Calculations with PBEsol in the unnamed code gave the change in volume per atom and density of states near the Fermi level of 11 point defects in crystals that contain niobium, which are collected in this table.

```json
[
  {"crystal": "TaNbMo4P6", "crystal structure": "Cm", "defect": "Sb-doped, cell of 24 atoms", "change in volume (%)": 2.91, "DOS within 0.4 eV of the Fermi level (states/eV per atom)": 0.432},
  {"crystal": "Ta2NbC3", "crystal structure": "P-3m1", "defect": "Ti-doped, cell of 24 atoms", "change in volume (%)": -0.77, "DOS within 0.4 eV of the Fermi level (states/eV per atom)": 0.324},
  {"crystal": "HfTiNbN3", "crystal structure": "Imm2", "defect": "P-doped, cell of 30 atoms", "change in volume (%)": 3.60, "DOS within 0.4 eV of the Fermi level (states/eV per atom)": 0.387},
  {"crystal": "Nb2Co7Mo4", "crystal structure": "R3m", "defect": "25% Fe", "change in volume (%)": -2.33, "DOS within 0.4 eV of the Fermi level (states/eV per atom)": 1.298},
  {"crystal": "TaNbC2", "crystal structure": "Cm", "defect": "Zr-doped, cell of 24 atoms", "change in volume (%)": 1.09, "DOS within 0.4 eV of the Fermi level (states/eV per atom)": 0.329},
  {"crystal": "NbIr", "crystal structure": "P4/mmm", "defect": "V-doped, cell of 32 atoms", "change in volume (%)": -0.76, "DOS within 0.4 eV of the Fermi level (states/eV per atom)": 0.843},
  {"crystal": "NbAl3", "crystal structure": "I4/mmm", "defect": "2.08% In", "change in volume (%)": 0.59, "DOS within 0.4 eV of the Fermi level (states/eV per atom)": 0.175},
  {"crystal": "Nb2AlC", "crystal structure": "P6_3/mmc", "defect": "25% Cd", "change in volume (%)": 2.26, "DOS within 0.4 eV of the Fermi level (states/eV per atom)": 0.406},
  {"crystal": "NbN", "crystal structure": "WC type", "defect": "Ru-doped, cell of 36 atoms", "change in volume (%)": -0.20, "DOS within 0.4 eV of the Fermi level (states/eV per atom)": 0.183},
  {"crystal": "Ti2NbSi2", "crystal structure": "P4/mbm", "defect": "Zr-doped, cell of 30 atoms", "change in volume (%)": 1.37, "DOS within 0.4 eV of the Fermi level (states/eV per atom)": 0.504},
  {"crystal": "ZrNb3C4", "crystal structure": "R-3m", "defect": "Hf-doped, cell of 32 atoms", "change in volume (%)": -0.23, "DOS within 0.4 eV of the Fermi level (states/eV per atom)": 0.332}
]
```

No crystal in the table had a change in volume per atom above that of P-doped HfTiNbN3, which was 3.60 %, or below that of Nb2Co7Mo4 with 25% Fe, which was -2.33 %. The changes in volume per atom did not follow the densities of states near the Fermi level in any clear way.